## Calculated elastic constant C33, density, elastic constant C44 and mean nearest-neighbour distance for crystals of three elements

This memo covers 6 crystals of three elements. For each, elastic constant C33, density, elastic constant C44 and mean nearest-neighbour distance were calculated with SevenNet-l3i5, using SevenNet.

<table>
<tr><th>crystal</th><th>C33 (GPa)</th><th>density (g/cm³)</th><th>C44 (GPa)</th><th>mean nearest-neighbour distance (Å)</th></tr>
<tr><td>ScVZn2 (P4/mmm)</td><td>110.58</td><td>5.830</td><td>75.01</td><td>2.721</td></tr>
<tr><td>MgPtO2 (R-3m)</td><td>592.49</td><td>8.852</td><td>30.96</td><td>1.950</td></tr>
<tr><td>CeNO4 (I4_1/amd)</td><td>260.04</td><td>5.035</td><td>44.96</td><td>1.587</td></tr>
<tr><td>Fe2Co2Ni (R3m)</td><td>354.56</td><td>8.546</td><td>54.71</td><td>2.474</td></tr>
<tr><td>MnCo4Ni3 (P-4m2)</td><td>244.51</td><td>8.732</td><td>132.92</td><td>2.470</td></tr>
<tr><td>NaLi4F5 (I4/mmm)</td><td>102.01</td><td>2.509</td><td>38.20</td><td>2.008</td></tr>
</table>

- Crystals with a higher elastic constant C33 mostly have a higher density as well.
- Compare CeNO4 and ScVZn2. Elastic constant C33: 260.04 GPa and 110.58 GPa. Density: 5.035 g/cm³ and 5.830 g/cm³. So CeNO4 has the higher elastic constant C33 but the lower density.
- The elastic constant C33 of MgPtO2 is the highest in the set (592.49 GPa). The elastic constant C33 of NaLi4F5 is the lowest (102.01 GPa).